**Computed mean nearest-neighbour distance and density of crystals that contain iron**

The data set covers 14 crystals that contain iron. For each crystal it gives mean nearest-neighbour distance and density, calculated with PBE using GPAW.

| crystal | structure | mean nearest-neighbour distance (Å) | density (g/cm³) |
|---|---|---|---|
| TiFeO3 | R3c | 1.9442 | 4.8 |
| Fe2S3 | R-3c | 2.2569 | 5.0 |
| FeSn2H6 | Fm-3m | 1.8331 | 5.3 |
| TaFeS4 | Cmmm | 2.3134 | 5.5 |
| TiFe2 | P6_3/mmc | 2.5046 | 6.9 |
| FeNiB2 | Pmn2_1 | 1.9689 | 7.1 |
| Fe4SbP | P4mm | 2.3559 | 7.7 |
| Nb4FeSi | P4/mcc | 2.5742 | 7.8 |
| Zn4Fe3Cu | Im-3m | 2.5594 | 7.9 |
| MnFe2Ni9 | P4/mmm | 2.4977 | 8.6 |
| Fe3Pd | Cu3Au type | 2.6436 | 8.7 |
| MnFeNi9Pt | P4mm | 2.5126 | 10.0 |
| FeCoNiPt | Pmmm | 2.5806 | 12.3 |
| FePt | R-3m | 2.6973 | 14.7 |

- The density ranges from 4.8 g/cm³ for TiFeO3 to 14.7 g/cm³ for FePt.
- Where the density is higher, the mean nearest-neighbour distance is usually larger too.
- Compare FeNiB2 with TaFeS4. The density of FeNiB2, 7.1 g/cm³, is higher than the 5.5 g/cm³ of TaFeS4. The mean nearest-neighbour distance of FeNiB2, 1.9689 Å, is smaller than the 2.3134 Å of TaFeS4. This goes against the tendency.
- Fe4SbP and TiFe2 likewise break the pattern. The density is higher for Fe4SbP (7.7 g/cm³) than for TiFe2 (6.9 g/cm³). The mean nearest-neighbour distance of Fe4SbP (2.3559 Å) is still smaller than that of TiFe2 (2.5046 Å).
- The 3 crystals that contain platinum have a mean density of 12.3 g/cm³. The others have a mean of 6.8 g/cm³.